### Results for point defects in crystals that contain boron: change in volume per atom, maximum atomic spin moment, density of states near the Fermi level and distance to the site's neighbours

Listed below are the change in volume per atom, maximum atomic spin moment, density of states near the Fermi level and distance to the site's neighbours of 8 point defects in crystals that contain boron, as calculated with PBEsol in the unnamed plane-wave code.

```
crystal  crystal structure                      defect  change in volume (%)  max. spin moment of an atom (μB)  DOS within 0.4 eV of the Fermi level (states/eV per atom)  mean distance to neighbours (Å)
MnB2                P6/mmm  Se-doped, cell of 24 atoms                 9.439                             2.080                                                      0.445                           1.9809
Co3NiB2               Cmmm                    16.7% Pt                 5.872                             0.946                                                      0.975                           2.5234
Co2B                I4/mcm                       25% P                 5.410                             0.821                                                      1.058                           2.1806
Mn2AlB2               Cmmm  Mo-doped, cell of 25 atoms                 2.972                             0.475                                                      0.578                           2.2196
FeCoB2               I-4m2                    12.5% Cu                 0.359                             1.401                                                      0.560                           2.1780
Fe2MoB4               Immm   W-doped, cell of 35 atoms                 0.084                             0.657                                                      0.538                           2.3668
Fe2B                I4/mcm                     12.5% C                −0.394                             1.665                                                      0.873                           2.1161
FeCoB                 Ima2                       25% C                −0.843                             1.835                                                      0.847                           2.0945
```

Of all crystals here, Se-doped MnB2 comes out with the smallest distance to the site's neighbours, 1.9809 Å. At the other end is Co3NiB2 with 16.7% Pt, with 2.5234 Å. In most cases, the crystal with the larger distance to the site's neighbours has the smaller maximum atomic spin moment. This does not hold for Co3NiB2 with 16.7% Pt and Mo-doped Mn2AlB2. The distance to the site's neighbours of Co3NiB2 with 16.7% Pt is larger (2.5234 Å against 2.2196 Å), but its maximum atomic spin moment of 0.946 μB is larger than the 0.475 μB of Mo-doped Mn2AlB2.